Calculations with rev-vdW-DF2 in VASP 6.6.1 supply the Fermi velocity and mean nearest-neighbour distance of 8 crystals that contain phosphorus, which the following table sets side by side. The formula alone fixes the mean atomic mass, so this column is not a computed result.

```
crystal	mean atomic mass (u)	mean Fermi velocity (×10⁵ m/s)	mean nearest-neighbour distance (Å)
SnPbPF (Amm2)	94.0	4.8	2.64
WP2 (I4/mmm)	81.9	6.7	2.62
SiSnAsP (R3m)	63.2	10.2	2.41
ZnNiPBr (R3m)	58.7	3.8	2.46
ZnFePBr (R3m)	58.0	2.1	2.48
SiGeAsP (R3m)	51.7	9.9	2.32
InBP2 (P-6m2)	46.9	3.0	2.24
FeCoPCl (Pmm2)	45.3	2.3	2.18
```

Where the mean atomic mass is higher, the mean nearest-neighbour distance tends to be larger too. Compare SiSnAsP with ZnFePBr. The mean atomic mass is higher for SiSnAsP, 63.2 u against 58.0 u, and still the mean nearest-neighbour distance of SiSnAsP is smaller: 2.41 Å against 2.48 Å. The largest mean nearest-neighbour distance belongs to SnPbPF (2.64 Å) and the smallest to FeCoPCl (2.18 Å).